For 17 crystals of space group R3m, volume per atom and density were computed. The method was SevenNet-l3i5, and the program was SevenNet 0.13.0. The table shows the results. The mean atomic mass comes from the formula, not from the calculations.

| crystal | volume per atom (Å³) | mean atomic mass (u) | density (g/cm³) |
|---|---|---|---|
| NiCu2Ag3Bi2 | 18.558 | 116 | 10.4 |
| Hf2TiNb2C5 | 11.614 | 65 | 9.3 |
| HfSnPb2O6 | 14.476 | 81 | 9.3 |
| HgRuP2 | 20.835 | 91 | 7.2 |
| GaInCuO4 | 11.966 | 45 | 6.2 |
| Zn3In2O6 | 13.303 | 47 | 5.9 |
| CdHgS2 | 26.702 | 94 | 5.9 |
| VGaGeC | 15.056 | 51 | 5.7 |
| Zn4PbTe2Se3 | 28.459 | 96 | 5.6 |
| MgScGa3CdO8 | 11.771 | 37 | 5.2 |
| Cd8Se5S3 | 28.483 | 87 | 5.1 |
| Zn2Si2C3 | 11.266 | 32 | 4.7 |
| BaSrNCl | 25.950 | 69 | 4.4 |
| AlIn3AsP3 | 25.656 | 67 | 4.4 |
| B2AsP | 12.860 | 32 | 4.1 |
| Al3InAs4 | 25.120 | 62 | 4.1 |
| Al3BAs4 | 21.283 | 49 | 3.8 |

Cd8Se5S3 has the largest volume per atom in the table, 28.483 Å³. The smallest volume per atom belongs to Zn2Si2C3, with 11.266 Å³. Sorted by mean atomic mass, the crystals show a mostly rising volume per atom. A crystal with a higher mean atomic mass usually has a larger volume per atom. NiCu2Ag3Bi2 and BaSrNCl break the trend. The mean atomic mass is higher for NiCu2Ag3Bi2 (116 u) than for BaSrNCl (69 u). The volume per atom is smaller for NiCu2Ag3Bi2 (18.558 Å³) than for BaSrNCl (25.950 Å³). The calculations say nothing about whether each crystal can be made. Some of them exist only on paper.